Table of formation energy and lattice parameter a for crystals of space group P4/nmm that contain germanium

The table lists the formation energy and lattice parameter a of 6 crystals of space group P4/nmm that contain germanium, calculated with r2SCAN in GPAW.

| crystal | formation energy (eV/atom) | a (Å) |
|---|---|---|
| NaBe2Ge2 | 0.038 | 3.8748 |
| LiBe2Ge2 | 0.001 | 3.7622 |
| CoSiGe | −0.188 | 3.8401 |
| NaAlGe | −0.254 | 4.1524 |
| Mg4SiGe | −0.274 | 4.4954 |
| CaBe2Ge2 | −0.300 | 4.0130 |

The extremes of lattice parameter a are 4.4954 Å for Mg4SiGe and 3.7622 Å for LiBe2Ge2. Crystals with a higher formation energy mostly have a smaller lattice parameter a. NaBe2Ge2 departs from the tendency relative to LiBe2Ge2: a higher formation energy (0.038 eV/atom against 0.001 eV/atom) with a larger lattice parameter a (3.8748 Å against 3.7622 Å). The 3 crystals that contain beryllium have a mean lattice parameter a of 3.8833 Å. The others average 4.1626 Å.